# Computed Poisson's ratio, elastic constant C12 and elastic constant C11 for crystals of space group I-4

The table holds 8 crystals of space group I-4 with their Poisson's ratio, elastic constant C12 and elastic constant C11, all calculated with PET-MAD-S 1.6 using UPET.

| crystal | Poisson's ratio | C12 (GPa) | C11 (GPa) |
|---|---|---|---|
| Si4GeC5 | 0.17 | 84.5 | 391.7 |
| ZnAg2SiS4 | 0.39 | 58.7 | 81.9 |
| Si4SnC5 | 0.18 | 85.4 | 372.7 |
| Si4PbC5 | 0.20 | 95.8 | 361.1 |
| Al2CuAgS4 | 0.35 | 62.8 | 95.7 |
| AlGa4N5 | 0.25 | 112.4 | 317.9 |
| ZnCu2SiS4 | 0.32 | 65.7 | 106.1 |
| ZnCdPb2As4 | 0.31 | 42.0 | 71.8 |

The elastic constant C11 and the Poisson's ratio tend to move in opposite directions in this table, although a few rows break the pattern. I note Al2CuAgS4 as an exception. Against ZnCdPb2As4, it has the higher elastic constant C11 (95.7 GPa against 71.8 GPa), while its Poisson's ratio is higher (0.35 against 0.31).